Summary of lattice parameter a, maximum zone-centre phonon frequency without LO shift and minimum direct gap across crystals with the rock-salt structure

For 10 crystals with the rock-salt structure, the table lists lattice parameter a, maximum zone-centre phonon frequency without LO shift and minimum direct gap. These are calculated values, obtained with LAK in VASP. I worked out the mean atomic mass from each formula, so it isn't a product of the calculations.

| crystal | a (Å) | mean atomic mass (u) | max. phonon at Γ, no LO shift (cm⁻¹) | minimum direct gap (eV) |
|---|---|---|---|---|
| AlN | 4.039 | 20.49 | 484 | 6.95 |
| MgO | 4.203 | 20.15 | 400 | 5.95 |
| ScN | 4.530 | 29.48 | 315 | 1.54 |
| CdO | 4.786 | 64.20 | 263 | 1.34 |
| InN | 4.707 | 64.41 | 254 | 1.28 |
| CaS | 5.734 | 36.07 | 234 | 3.92 |
| SrS | 6.076 | 59.84 | 185 | 3.61 |
| BaS | 6.475 | 84.70 | 146 | 2.87 |
| BaSe | 6.737 | 108.15 | 106 | 2.71 |
| CsI | 7.757 | 129.91 | 70 | 4.22 |

The lattice parameter a is largest for CsI, at 7.757 Å, and smallest for AlN, at 4.039 Å. Broadly, the larger the lattice parameter a, the lower the maximum zone-centre phonon frequency without LO shift, though the rule is not strict. The trend breaks down for CdO and InN. Although CdO has the larger lattice parameter a of the two (4.786 Å and 4.707 Å), its maximum zone-centre phonon frequency without LO shift is higher than that of InN (263 cm⁻¹ and 254 cm⁻¹).